The table lists 9 sheets that contain bismuth with their electron affinity, band gap and ionisation energy. I calculated all values with optB86b-vdW in VASP. Before these calculations, all structures were relaxed with PBE+D3(BJ).

```
crystal             form  electron affinity (eV)  band gap (eV)  ionisation energy (eV)
BiSbSe3     single layer                   5.110          0.707                    5.82
BiSbTeSe2       3 layers                   4.945          0.473                    5.42
Bi4Te2Se3S  single layer                   4.905          0.819                    5.72
BiSbTe2Se       2 layers                   4.633          0.405                    5.04
Bi2Te3          2 layers                   4.576          0.544                    5.12
BiAsTe2Se   single layer                   4.554          0.740                    5.29
Bi2S2O          2 layers                   4.548          0.647                    5.18
BiSbTe3         2 layers                   4.497          0.448                    4.96
BiI3            2 layers                   4.152          2.357                    6.51
```

The band gap and the ionisation energy tend to rise together in this table. Bi2S2O and BiSbTeSe2 do not fit the tendency. With 0.647 eV against 0.473 eV, Bi2S2O has the larger band gap, while its ionisation energy of 5.18 eV is lower than the 5.42 eV of BiSbTeSe2. Averaged over the 6 crystals that contain tellurium, the band gap is 0.572 eV, against 1.237 eV for the rest.